### Density and mean nearest-neighbour distance of crystals that contain indium

The density and mean nearest-neighbour distance shown for these 7 crystals that contain indium are calculated values, obtained with PBE in the unnamed code. The mean atomic mass column is read off the formula, not computed in the runs.

```
crystal              density (g/cm³)  mean atomic mass (u)  mean nearest-neighbour distance (Å)
Sc2InN3 (I4/mmm)                 5.7                  41.1                               2.2334
Al2In2AsP3 (Amm2)                3.9                  56.4                               2.4563
GaIn4As5 (Imm2)                  5.3                  90.4                               2.6034
In2CoAu (Cmmm)                   9.8                 121.4                               2.7658
In8NiAg3 (P422)                  8.1                 108.4                               2.8358
La4MgIn3Ag8 (Pm-3m)              7.8                 111.7                               3.1254
La2MgInAg4 (P4/mmm)              7.4                 106.1                               3.1347
```

In most rows, density and mean atomic mass move together: a higher density usually comes with a higher mean atomic mass. Sc2InN3 and Al2In2AsP3 do not fit the pattern. The density of Sc2InN3, 5.7 g/cm³, is higher than that of Al2In2AsP3, 3.9 g/cm³, but its mean atomic mass is lower: 41.1 u versus 56.4 u. Density is mean atomic mass over volume per atom. For Al2In2AsP3 the volume term wins: its atoms take up 24.1 Å³ each against 12.0 Å³ for Sc2InN3, which more than offsets their greater mass and makes it the less dense of the two.